The table below lists the defect formation energy, density of states near the Fermi level, maximum shift of a host atom and outward shift of the neighbours of 10 point defects in crystals that contain sulfur. I calculate all values with rev-vdW-DF2 in VASP 6.6.1.

```json
[
  {"crystal": "NbWSe2S2", "crystal structure": "P-6m2", "defect": "S-on-Se antisite, cell of 24 atoms", "defect formation energy (eV)": -0.7, "DOS within 0.4 eV of the Fermi level (states/eV per atom)": 0.39, "max. shift of a host atom (Å)": 0.026, "mean outward shift of neighbours (Å)": -0.026},
  {"crystal": "NbW3SeS7", "crystal structure": "P3m1", "defect": "S vacancy (site 3 of 7), cell of 35 atoms", "defect formation energy (eV)": 3.6, "DOS within 0.4 eV of the Fermi level (states/eV per atom)": 0.24, "max. shift of a host atom (Å)": 0.039, "mean outward shift of neighbours (Å)": -0.027},
  {"crystal": "ReMo3S8", "crystal structure": "Pmm2", "defect": "Mo vacancy (site 3 of 3), cell of 23 atoms", "defect formation energy (eV)": 6.4, "DOS within 0.4 eV of the Fermi level (states/eV per atom)": 0.62, "max. shift of a host atom (Å)": 0.049, "mean outward shift of neighbours (Å)": -0.031},
  {"crystal": "Nb2WMoS8", "crystal structure": "Pmm2", "defect": "Nb vacancy (site 2 of 2), cell of 23 atoms", "defect formation energy (eV)": 5.6, "DOS within 0.4 eV of the Fermi level (states/eV per atom)": 0.30, "max. shift of a host atom (Å)": 0.066, "mean outward shift of neighbours (Å)": 0.023},
  {"crystal": "NbWSeS3", "crystal structure": "P3m1", "defect": "Nb vacancy, cell of 23 atoms", "defect formation energy (eV)": 5.6, "DOS within 0.4 eV of the Fermi level (states/eV per atom)": 0.33, "max. shift of a host atom (Å)": 0.068, "mean outward shift of neighbours (Å)": 0.050},
  {"crystal": "TaWSe3S", "crystal structure": "P3m1", "defect": "W-on-Se antisite (site 1 of 3), cell of 24 atoms", "defect formation energy (eV)": 5.0, "DOS within 0.4 eV of the Fermi level (states/eV per atom)": 0.50, "max. shift of a host atom (Å)": 0.183, "mean outward shift of neighbours (Å)": -0.171},
  {"crystal": "TiPtSe2S2", "crystal structure": "P-3m1", "defect": "Pt-on-Ti antisite, cell of 24 atoms", "defect formation energy (eV)": 3.5, "DOS within 0.4 eV of the Fermi level (states/eV per atom)": 0.36, "max. shift of a host atom (Å)": 0.194, "mean outward shift of neighbours (Å)": -0.016},
  {"crystal": "Pt3Se4S2", "crystal structure": "P3m1", "defect": "S vacancy (site 1 of 2), cell of 35 atoms", "defect formation energy (eV)": 1.9, "DOS within 0.4 eV of the Fermi level (states/eV per atom)": 0.27, "max. shift of a host atom (Å)": 0.206, "mean outward shift of neighbours (Å)": 0.065},
  {"crystal": "TaWSe2S2", "crystal structure": "P3m1", "defect": "Ta vacancy, cell of 23 atoms", "defect formation energy (eV)": 4.1, "DOS within 0.4 eV of the Fermi level (states/eV per atom)": 0.21, "max. shift of a host atom (Å)": 0.491, "mean outward shift of neighbours (Å)": 0.047},
  {"crystal": "TiMo3Se4S4", "crystal structure": "Pmm2", "defect": "Mo vacancy (site 1 of 3), cell of 23 atoms", "defect formation energy (eV)": 2.7, "DOS within 0.4 eV of the Fermi level (states/eV per atom)": 0.19, "max. shift of a host atom (Å)": 1.108, "mean outward shift of neighbours (Å)": 0.070}
]
```

The density of states near the Fermi level ranges from 0.19 states/eV per atom for the Mo vacancy in TiMo3Se4S4 up to 0.62 states/eV per atom for the Mo vacancy in ReMo3S8. Crystals with a larger outward shift of the neighbours mostly have a lower density of states near the Fermi level, though not without exception. Compare the Nb vacancy in NbWSeS3 with the S vacancy in NbW3SeS7. The outward shift of the neighbours is 0.050 Å for the Nb vacancy in NbWSeS3 and −0.027 Å for the S vacancy in NbW3SeS7. The density of states near the Fermi level is 0.33 states/eV per atom and 0.24 states/eV per atom. So the Nb vacancy in NbWSeS3 has the larger outward shift of the neighbours and yet the higher density of states near the Fermi level. One more counterexample involves the Ta vacancy in TaWSe2S2 and the S vacancy in Pt3Se4S2. For the Ta vacancy in TaWSe2S2 the outward shift of the neighbours is 0.047 Å, and for the S vacancy in Pt3Se4S2 it is 0.065 Å, so the S vacancy in Pt3Se4S2 has the larger outward shift of the neighbours, but the density of states near the Fermi level of the S vacancy in Pt3Se4S2 (0.27 states/eV per atom) is higher than that of the Ta vacancy in TaWSe2S2 (0.21 states/eV per atom). The defects are neutral, and their energies refer to atoms exchanged with the pure elements.